Calculated change in volume per atom and distance to the site's neighbours of lead-doped crystals

The following table reports calculated change in volume per atom and distance to the site's neighbours for 11 lead-doped crystals, obtained with PBEsol in VASP 6.6.1.

| crystal | crystal structure | defect | change in volume (%) | mean distance to neighbours (Å) |
|---|---|---|---|---|
| Ag2Se | P2_12_12_1 | Pb-doped, cell of 24 atoms | 3.40 | 3.126 |
| FeAs2 | Pnnm | Pb-doped, cell of 24 atoms | 3.03 | 2.589 |
| Na6S2ClO8F | Fm-3m | Pb-doped, cell of 36 atoms | 2.86 | 2.641 |
| Al3Pt5 | Pbam | Pb-doped, cell of 32 atoms | 2.74 | 2.864 |
| GaAlSb2 | R3m | Pb-doped, cell of 28 atoms | 2.72 | 2.924 |
| Al3Ga2AsP4 | R3m | Pb-doped, cell of 30 atoms | 2.60 | 2.672 |
| Hf2GaSb3 | P-4m2 | Pb-doped, cell of 24 atoms | 2.55 | 2.956 |
| Al2In2SbAs3 | R3m | Pb-doped, cell of 32 atoms | 2.37 | 2.827 |
| Pt2WMo | Pmm2 | Pb-doped, cell of 32 atoms | 1.55 | 2.850 |
| Cu2HgSnS4 | I-42m | Pb-doped, cell of 32 atoms | 1.04 | 2.582 |
| Ba2AgSb | Heusler | Pb-doped, cell of 32 atoms | 0.09 | 3.595 |

Within this set, the change in volume per atom and the distance to the site's neighbours show no clear relation to each other. With a distance to the site's neighbours of 3.595 Å, Pb-doped Ba2AgSb stands at the upper end of the range, while Pb-doped Cu2HgSnS4, at 2.582 Å, marks the lower end.